Below are the calculated lattice parameter a, formation energy and density of 8 crystals of space group I4/mmm that contain lead. All values were obtained with rev-vdW-DF2 in VASP.

```json
[
  {"crystal": "FePb2N2", "a (Å)": 3.351, "formation energy (eV/atom)": 0.60, "density (g/cm³)": 8.780},
  {"crystal": "NiPb2N2", "a (Å)": 3.845, "formation energy (eV/atom)": 0.54, "density (g/cm³)": 9.550},
  {"crystal": "CuPb2Cl2O2", "a (Å)": 3.984, "formation energy (eV/atom)": -1.14, "density (g/cm³)": 7.585},
  {"crystal": "CrPb2N2", "a (Å)": 3.572, "formation energy (eV/atom)": 0.53, "density (g/cm³)": 8.446},
  {"crystal": "ZnPb2Se3", "a (Å)": 4.281, "formation energy (eV/atom)": -0.46, "density (g/cm³)": 7.476},
  {"crystal": "PdPb2", "a (Å)": 3.395, "formation energy (eV/atom)": -0.15, "density (g/cm³)": 11.789},
  {"crystal": "MnPb2N2", "a (Å)": 3.537, "formation energy (eV/atom)": 0.51, "density (g/cm³)": 8.649},
  {"crystal": "PbSe", "a (Å)": 4.355, "formation energy (eV/atom)": -0.57, "density (g/cm³)": 8.099}
]
```

Across the table, the density generally falls as the lattice parameter a rises. NiPb2N2 and MnPb2N2 run against this tendency: NiPb2N2 has the larger lattice parameter a (3.845 Å against 3.537 Å), yet its density is higher (9.550 g/cm³ against 8.649 g/cm³). At 4.355 Å, the lattice parameter a of PbSe is the largest in the set. That of FePb2N2, 3.351 Å, is the smallest.